Table of net spin moments per atom for crystals that contain zinc

I ran RPBE calculations in SIESTA for 8 crystals that contain zinc, and the table gives their net spin moments per atom. I took the structures from an earlier relaxation with PBE. I did not calculate the mean atomic mass. It comes directly from the chemical formula.

```json
[
  {"crystal": "Zn4CuO5", "structure": "I-4m2", "net moment per atom (μB)": 0.00, "mean atomic mass (u)": 40.51},
  {"crystal": "Mn2ZnAu", "structure": "P4/mmm", "net moment per atom (μB)": 0.00, "mean atomic mass (u)": 93.06},
  {"crystal": "MgZn4CuO6", "structure": "P3m1", "net moment per atom (μB)": 0.04, "mean atomic mass (u)": 37.11},
  {"crystal": "MgZn8CuO10", "structure": "C222", "net moment per atom (μB)": 0.05, "mean atomic mass (u)": 38.54},
  {"crystal": "MgZn4CoO6", "structure": "P3m1", "net moment per atom (μB)": 0.25, "mean atomic mass (u)": 36.73},
  {"crystal": "TiZnSn", "structure": "P6_3/mmc", "net moment per atom (μB)": 0.30, "mean atomic mass (u)": 77.32},
  {"crystal": "Zn8Co5", "structure": "I-43m", "net moment per atom (μB)": 0.47, "mean atomic mass (u)": 62.90},
  {"crystal": "MnZnPd2", "structure": "Pmmm", "net moment per atom (μB)": 1.11, "mean atomic mass (u)": 83.29}
]
```

I split the table into the 3 crystals that contain copper and the others. The mean net spin moment per atom is 0.03 μB in the first group and 0.43 μB in the second. Across the table, the net spin moment per atom and the mean atomic mass vary without a clear pattern between them.

Whether each of these crystals can actually be made is not something these calculations show, and some exist only on paper.